**Summary of computed degree of spin polarisation near the Fermi level, density of states near the Fermi level and maximum atomic spin moment for crystals that contain germanium**

Listed below are the degree of spin polarisation near the Fermi level, density of states near the Fermi level and maximum atomic spin moment of 16 crystals that contain germanium, each computed at the PBE level with SIESTA. These calculations were performed on structures previously relaxed with PBEsol.

```
crystal            degree of spin polarisation (%)  DOS within 0.2 eV of the Fermi level (states/eV per atom)  max. spin moment of an atom (μB)
CrFeCu4Ge2 (R-3m)                            32.80                                                      0.610                               3.3
Zr3Co3SiGe2 (P-6)                             8.51                                                      0.684                               0.2
FeNi3Ir3Ge (P4mm)                             3.88                                                      0.996                               2.7
VNiSiGe (Pmn2_1)                             19.25                                                      0.423                               0.8
Sc2NiGeN4 (P-6m2)                            52.64                                                      0.584                               0.3
MgMnGe (P4/nmm)                              27.02                                                      0.529                               2.1
Sc2CoGeN4 (P-6m2)                            74.38                                                      0.455                               1.7
LaFeGe (P-62m)                               18.72                                                      0.798                               2.7
LaMn2Ge2 (I4/mmm)                            29.64                                                      0.637                               2.2
CaMn2Ge2 (I4/mmm)                            30.74                                                      0.525                               2.3
MnAgGe (I4/mmm)                               1.08                                                      0.381                               3.3
MgFeGe (P-62m)                               44.87                                                      0.714                               2.1
CoIr5Si2Ge (Pm)                               1.07                                                      0.764                               0.9
FeCo3Ni3Ge (P4mm)                            42.22                                                      0.894                               2.6
Na2NiGeO4 (P-3m1)                            28.93                                                      0.506                               0.7
Cu2SiGeO6 (R3)                               18.36                                                      0.899                               0.6
```

The maximum atomic spin moment and the density of states near the Fermi level did not show any consistent trend with respect to each other in this set. Grouping the crystals showed that the 4 that contain silicon had an average maximum atomic spin moment of 0.6 μB, while the remaining ones had an average of 2.2 μB.